The table lists the calculated surface energy, work function, mean nearest-neighbour distance and band gap of 6 films with (11-20) faces, obtained with vdW-DF-cx in SIESTA 5.4.2.

```
crystal         crystal structure   film  surface energy (J/m²)  work function (eV)  mean nearest-neighbour distance (Å)  band gap (eV)
Li(11-20)                    R-3m  4.6 Å                   0.58                 2.3                               3.0259          0.000
GaInTe2(11-20)               R-3m  6.4 Å                   0.49                 4.3                               2.8482          0.000
CuAg(11-20)                  R-3m  8.3 Å                   1.60                 4.2                               2.6005          0.000
CuIr(11-20)                  R-3m  8.0 Å                   3.10                 4.6                               2.5602          0.000
LiCrSeS(11-20)                R3m  7.2 Å                   1.09                 4.5                               2.3894          0.000
InCuO2(11-20)                 R3m  5.2 Å                   1.04                 4.6                               1.9656          0.000
```

In the table, the largest mean nearest-neighbour distance belongs to Li(11-20) (3.0259 Å) and the smallest mean nearest-neighbour distance to InCuO2(11-20) (1.9656 Å). The crystals with a larger work function mostly have a smaller mean nearest-neighbour distance. Compared with CuAg(11-20), GaInTe2(11-20) has the larger work function (4.3 eV against 4.2 eV), yet its mean nearest-neighbour distance is larger, at 2.8482 Å against 2.6005 Å.